Using r2SCAN0 as implemented in VASP 6.6.1, the minimum direct gaps were computed for 8 crystals that contain oxygen. The table summarizes these values. The crystal structures were relaxed beforehand with a different method, r2SCAN. The mean atomic mass is not a result of the calculations. It follows directly from the chemical formula.

| crystal | structure | mean atomic mass (u) | minimum direct gap (eV) |
|---|---|---|---|
| TaVO5 | P2/m | 44.6 | 3.2 |
| SnO2 | Pccn | 50.2 | 3.3 |
| CsKNb2O6 | P4/mmm | 45.4 | 3.6 |
| TiSnO4 | Pnc2 | 38.4 | 5.7 |
| La2TiO5 | Pnma | 50.7 | 6.4 |
| GeO2 | Pccn | 34.9 | 6.5 |
| Al3InO6 | R-3 | 29.2 | 7.0 |
| Sc3AlO6 | R-3 | 25.8 | 7.3 |

- The values of minimum direct gap span the interval between TaVO5, at 3.2 eV, and Sc3AlO6, at 7.3 eV.
- In general, the minimum direct gap is smaller where the mean atomic mass is higher, with some exceptions.
- Not every pair follows this rule. With 50.7 u against 44.6 u, La2TiO5 has a higher mean atomic mass than TaVO5, but its minimum direct gap is larger: 6.4 eV compared with 3.2 eV.
- The crystals SnO2 and La2TiO5 have nearly the same mean atomic mass (50.2 u and 50.7 u), but clearly different values of minimum direct gap (3.3 eV and 6.4 eV).